Band gap, volume per atom and density of crystals of space group P6_3/mmc that contain sulfur

For 15 crystals of space group P6_3/mmc that contain sulfur, band gap, volume per atom and density were calculated with r2SCAN in GPAW, and the table gives the results.

| crystal | band gap (eV) | volume per atom (Å³) | density (g/cm³) |
|---|---|---|---|
| NbS | 0.00 | 18.778 | 5.5 |
| PbSbS2 | 0.00 | 27.295 | 6.0 |
| NbSnS2 | 0.00 | 20.996 | 5.5 |
| Zr2CS | 0.00 | 15.467 | 6.1 |
| TaPbS2 | 0.00 | 21.832 | 8.6 |
| GaInS3 | 0.31 | 21.229 | 4.4 |
| AlTlS2 | 0.35 | 20.762 | 5.9 |
| InTlS2 | 0.63 | 24.043 | 6.6 |
| ScTlS2 | 1.17 | 23.151 | 5.6 |
| MgS2 | 1.31 | 20.519 | 2.4 |
| Cs3AuS | 2.03 | 51.370 | 4.1 |
| CsLiS | 2.75 | 27.943 | 3.4 |
| RbLiS | 2.94 | 25.191 | 2.7 |
| KLiS | 3.38 | 22.736 | 1.9 |
| NaLiS | 3.83 | 17.700 | 1.9 |

As a rule, though not in every case, the crystals with a higher density have a smaller band gap. An exception is InTlS2. Its density, 6.6 g/cm³, is higher than that of NbS, 5.5 g/cm³, but its band gap, 0.63 eV, is larger than the 0.00 eV of NbS. Split by whether they contain lithium, the crystals give mean band gaps of 3.23 eV for the 4 that do and 0.53 eV for the others. In the series NaLiS 3.83 eV, KLiS 3.38 eV, RbLiS 2.94 eV, CsLiS 2.75 eV, one element moves down its group and the band gap falls each time.